Each row of the table is one of 17 point defects in crystals that contain tin. The columns give outward shift of the neighbours, defect formation energy and maximum gap near the Fermi level, calculated with PBEsol and the unnamed program.

| crystal | crystal structure | defect | mean outward shift of neighbours (Å) | defect formation energy (eV) | max. gap near the Fermi level (eV) |
|---|---|---|---|---|---|
| Si6GeSnO16 | C2 | O vacancy (site 3 of 8), cell of 23 atoms | -0.27 | 3.8 | 3.719 |
| Hf2SiSnO8 | I-4m2 | Hf-on-Sn antisite, cell of 48 atoms | 0.00 | -5.1 | 3.634 |
| Si2GeSnO8 | P1 | O vacancy (site 2 of 8), cell of 23 atoms | -0.14 | 3.5 | 3.534 |
| Si2Ge3SnN8 | R3m | Sn-on-Si antisite (4-fold site), cell of 28 atoms | 0.17 | 2.3 | 2.333 |
| HfSn3O8 | C222 | Sn vacancy (site 1 of 2), cell of 35 atoms | 0.31 | 12.5 | 2.145 |
| SiGe4SnN8 | I-4 | Si-on-Ge antisite, cell of 28 atoms | -0.09 | -2.3 | 1.699 |
| Si3Sn9O16 | C222 | Sn vacancy (site 2 of 3), cell of 27 atoms | 0.13 | 3.1 | 1.508 |
| GeSnO4 | P2/c | O vacancy (next to 2 Ge and 1 Sn), cell of 23 atoms | -0.07 | 3.7 | 1.463 |
| SnO2 | P4_2/mnm | Sn vacancy, cell of 23 atoms | 0.09 | 7.3 | 1.161 |
| Sn2SeS3 | – | Se vacancy, sheet, cell of 35 atoms | 0.09 | 1.4 | 0.633 |
| Hf3SnSe2S6 | – | Se vacancy, sheet, cell of 35 atoms | 0.19 | 1.2 | 0.629 |
| ZrPtSn2Se4S4 | – | Sn vacancy, sheet, cell of 35 atoms | -0.18 | 3.0 | 0.580 |
| RbSn2AsBr2 | P-6m2 | Sn vacancy, cell of 23 atoms | -0.08 | 0.2 | 0.546 |
| SrSnS3 | Pnma | Sn vacancy, cell of 39 atoms | 0.20 | 3.5 | 0.406 |
| Si4GeSn | P-1 | Si-on-Ge antisite, cell of 36 atoms | -0.03 | 0.0 | 0.390 |
| MgSn2Pb2Se5 | Imm2 | Se vacancy (next to 4 Pb and 2 Sn), cell of 29 atoms | -0.13 | 2.0 | 0.377 |
| Si6GeSn3C2 | P3 | Si-on-C antisite (site 1 of 2), cell of 36 atoms | 0.34 | 0.2 | 0.310 |

For the Si-on-C antisite in Si6GeSn3C2 the outward shift of the neighbours is 0.34 Å, the largest value in the table. For the O vacancy in Si6GeSnO16 it is -0.27 Å, the smallest value. Plotting the outward shift of the neighbours against the maximum gap near the Fermi level would give a scattered picture. In this table the two show no clear connection. Consider only the 3 crystals that contain hafnium. Their mean outward shift of the neighbours comes to 0.17 Å. The remaining crystals give a mean of 0.00 Å. The defects have no net charge. Atoms removed or added are exchanged with the pure elements.